This brief covers 13 crystals of two elements. The elastic constant C13, elastic constant C12 and Young's modulus in the table come from my EAM calculations in LAMMPS.

```
crystal,structure,C13 (GPa),C12 (GPa),Young's modulus (GPa)
Pd3Pt5,I4/mmm,249.49,210.1,180.43
TaW6,I4/mmm,201.31,199.8,365.15
WMo6,R-3,196.80,188.7,336.00
TaMo2,I4/mmm,174.27,176.8,263.40
Au5Pd3,P4mm,163.57,130.4,96.95
TiW4,R-3m,143.57,159.8,322.90
Ni3Au5,P4mm,143.40,120.3,86.99
Cu3Pt2,R-3m,107.42,128.2,122.05
ZrAg5,P4/mmm,96.65,67.0,70.87
Ni2Cu5,R-3m,85.82,106.8,155.06
Ag5Pt,P-3m1,78.49,102.9,100.11
CoCu,P-3m1,77.59,124.0,152.52
Ag3Pd,P-6m2,71.98,99.3,95.12
```

On the whole, the elastic constant C12 follows the elastic constant C13: a higher elastic constant C13 mostly comes with a higher elastic constant C12. ZrAg5 and CoCu do not fit the tendency. With 96.65 GPa against 77.59 GPa, ZrAg5 has the higher elastic constant C13, while its elastic constant C12 of 67.0 GPa is lower than the 124.0 GPa of CoCu.